This table collects calculated mean nearest-neighbour distance, surface energy and density of states near the Fermi level for 7 films that contain silicon, obtained with LDA in CP2K 2026.2.

\begin{tabular}{lrrrrr}
\hline
crystal & crystal structure & film & mean nearest-neighbour distance (Å) & surface energy (J/m²) & DOS within 0.2 eV of the Fermi level (states/eV per atom) \\
\hline
TiSi(010) & Cmmm & 16.4 Å & 2.60 & 1.5 & 0.633 \\
CoNiSi4(101) & P4/mmm & 12.3 Å & 2.27 & 1.7 & 0.257 \\
CoSi2(11-20) & CdI2 type & 7.0 Å & 2.22 & 1.8 & 0.702 \\
Ti2SiGe3(100) & C2 & 6.5 Å & 2.54 & 1.8 & 0.637 \\
ZrTiSi2Ge2(110) & F222 & 6.5 Å & 2.50 & 2.0 & 0.505 \\
TiSiGe(001) & C2/c & 10.9 Å & 2.52 & 2.1 & 0.619 \\
TiSi2(100) & Cmcm & 7.1 Å & 2.44 & 2.4 & 0.584 \\
\hline
\end{tabular}

No clear tendency links the surface energy of these crystals to their mean nearest-neighbour distance. The mean nearest-neighbour distance ranges from 2.22 Å for CoSi2(11-20) to 2.60 Å for TiSi(010).